### Crystals of space group P4/mmm and their calculated Young's modulus, elastic constant C12, elastic constant C13 and volume per atom

We used MACE with MACE-MPA-0 to calculate the Young's modulus, elastic constant C12, elastic constant C13 and volume per atom of 15 crystals of space group P4/mmm, and the table summarizes what came out.

| crystal | Young's modulus (GPa) | C12 (GPa) | C13 (GPa) | volume per atom (Å³) |
|---|---|---|---|---|
| LuAl2BiO6 | 289.0 | 127.74 | 123.80 | 10.44 |
| La3Al2FeO9 | 277.3 | 120.15 | 122.42 | 11.47 |
| Fe4Co3Ni | 229.1 | 72.09 | 167.05 | 11.70 |
| Ni4Cu5Pt | 122.2 | 161.67 | 157.21 | 11.92 |
| ScAlIn2O6 | 138.9 | 125.19 | 75.55 | 12.01 |
| TiVFe2 | 209.0 | 105.88 | 112.88 | 12.36 |
| Ca2CuAsO4 | 114.2 | 144.20 | 24.89 | 13.23 |
| CaTa3Pb2O9 | 173.9 | 114.14 | 108.20 | 13.42 |
| Ba2NbCoO6 | 150.9 | 94.83 | 86.07 | 13.92 |
| Zr2PC | 258.9 | 129.28 | 45.20 | 15.87 |
| Al4CuIr | 142.0 | 43.48 | 72.75 | 16.74 |
| Mg2AgPt | 87.0 | 58.98 | 69.76 | 17.20 |
| BaNbPO2 | 129.9 | 137.31 | 33.65 | 17.63 |
| MnGe3TeSe3 | 84.3 | 19.03 | 22.21 | 23.04 |
| MgSnTeS | 60.3 | 43.96 | 19.01 | 26.04 |

The largest volume per atom in the table belongs to MgSnTeS, at 26.04 Å³, while LuAl2BiO6 has the smallest, at 10.44 Å³. On the whole, crystals with a larger volume per atom tend to have a lower elastic constant C13, although the trend is not without exceptions. Al4CuIr and Ca2CuAsO4 go against this tendency: with a volume per atom of 16.74 Å³, Al4CuIr exceeds Ca2CuAsO4 (13.23 Å³) in this respect, yet its elastic constant C13, 72.75 GPa, is higher than that of Ca2CuAsO4, 24.89 GPa.